The following table contains calculated values: the distance to the site's neighbours and change in volume per atom of 8 bismuth-doped crystals, obtained with PET-OMat-S+D3(BJ) in UPET.

| crystal | crystal structure | defect | mean distance to neighbours (Å) | change in volume (%) |
|---|---|---|---|---|
| GeC | P6_3mc | Bi-doped, −2% biaxial strain in the (0001) plane, cell of 32 atoms | 2.1443 | 1.3 |
| Sb2S3 | R-3m | Bi-doped, +1.5% biaxial strain in the (0001) plane, cell of 35 atoms | 3.0043 | 1.0 |
| GaAs | zinc blende | Bi-doped, cell of 32 atoms | 2.6645 | 2.2 |
| Ga3CuAs2Te2 | P-4m2 | Bi-doped, cell of 32 atoms | 2.6782 | 2.1 |
| HfTiSe2S2 | P3m1 | Bi-doped, cell of 24 atoms | 3.1076 | 0.7 |
| W2Mo2TeSe7 | Cm | Bi-doped, cell of 48 atoms | 2.8620 | 0.2 |
| W3MoSe4S4 | P3m1 | Bi-doped, cell of 36 atoms | 2.8456 | 2.0 |
| Si3GeO8 | Immm | Bi-doped, cell of 48 atoms | 2.0524 | 3.2 |

On the whole, the crystals with the larger change in volume per atom are those with the smaller distance to the site's neighbours. Compare Bi-doped Ga3CuAs2Te2 with Bi-doped GeC. The change in volume per atom is larger for Bi-doped Ga3CuAs2Te2 (2.1 %, against 1.3 %), while the distance to the site's neighbours of Bi-doped Ga3CuAs2Te2 is larger (2.6782 Å, against 2.1443 Å). Of the crystals in the table, 3 contain sulfur. Their mean distance to the site's neighbours is 2.9858 Å, and that of the others 2.4803 Å. The distance to the site's neighbours is largest for Bi-doped HfTiSe2S2, at 3.1076 Å, and smallest for Bi-doped Si3GeO8, at 2.0524 Å.